The refractive index, minimum direct gap and effective electron mass of crystals that contain silicon

Below are the refractive index, minimum direct gap and effective electron mass of 10 crystals that contain silicon. All values come from calculations with r2SCAN in the unnamed code.

```
crystal	structure	long-wavelength refractive index	minimum direct gap (eV)	electron mass (mₑ)
HfSi3O8	C222	1.845	5.660	1.92
La2ZnSiO6	R-3	2.131	4.803	1.28
HfSiO4	F-43m	1.468	5.351	0.65
Hf2SiGeO8	I-4m2	1.959	5.688	0.58
Si3GeO8	C2/m	1.851	4.901	0.47
CaCdSi2O6	C2/c	1.742	4.560	0.43
CaZnSi2O6	C2/c	1.748	5.069	0.42
SiSnC2	P3m1	2.785	2.622	0.40
HfZn2SiO6	R3	2.036	4.180	0.38
Si5PbN8	R-3m	2.399	1.555	0.30
```

No crystal in the table has a minimum direct gap above that of Hf2SiGeO8, which is 5.688 eV, and none has one below that of Si5PbN8, which is 1.555 eV. Crystals with a larger minimum direct gap tend to have a larger effective electron mass as well, though not without exception. Not every pair follows the tendency. Hf2SiGeO8 has the larger minimum direct gap (5.688 eV, compared with 4.803 eV for La2ZnSiO6), yet its effective electron mass is smaller (0.58 mₑ, compared with 1.28 mₑ). HfSi3O8 and Hf2SiGeO8 almost share a minimum direct gap (5.660 eV, 5.688 eV), while their effective electron mass values, 1.92 mₑ and 0.58 mₑ, lie clearly apart. These results do not tell us whether each crystal can actually be made. Some of them are known only from calculations.